# Calculated effective electron mass, volume per atom and formation energy for crystals that contain calcium

I ran LDA calculations in CP2K for 8 crystals that contain calcium, and the table collects the resulting effective electron mass, volume per atom and formation energy.

| crystal | structure | electron mass (mₑ) | volume per atom (Å³) | formation energy (eV/atom) |
|---|---|---|---|---|
| CaZnSeS | R3m | 0.14 | 25.5 | -1.276 |
| Ca3Mg3N4 | C2 | 0.17 | 14.7 | -0.903 |
| CaIn2O4 | spinel | 0.30 | 14.0 | -2.236 |
| Ca2AsCl | P3m1 | 0.31 | 28.2 | -1.780 |
| CaZnO2 | Cmmm | 0.34 | 14.6 | -2.298 |
| Ca3ZnO4 | R-3m | 0.49 | 12.1 | -2.806 |
| Rb2CaSnBrCl5 | Amm2 | 0.58 | 31.4 | -1.964 |
| CaLa2TiO6 | P2_1/c | 1.50 | 13.1 | -3.601 |

Of all the crystals in the table, Rb2CaSnBrCl5 has the largest volume per atom, 31.4 Å³. The smallest volume per atom, 12.1 Å³, belongs to Ca3ZnO4. I see a general tendency for the volume per atom to be larger when the formation energy is higher. It is a tendency, not a law. The rule does not hold for Ca3Mg3N4 compared with Rb2CaSnBrCl5. Its formation energy is higher (-0.903 eV/atom versus -1.964 eV/atom), but its volume per atom is smaller (14.7 Å³ versus 31.4 Å³). These calculations do not show which of the crystals can be made in practice. Some of them exist only on paper.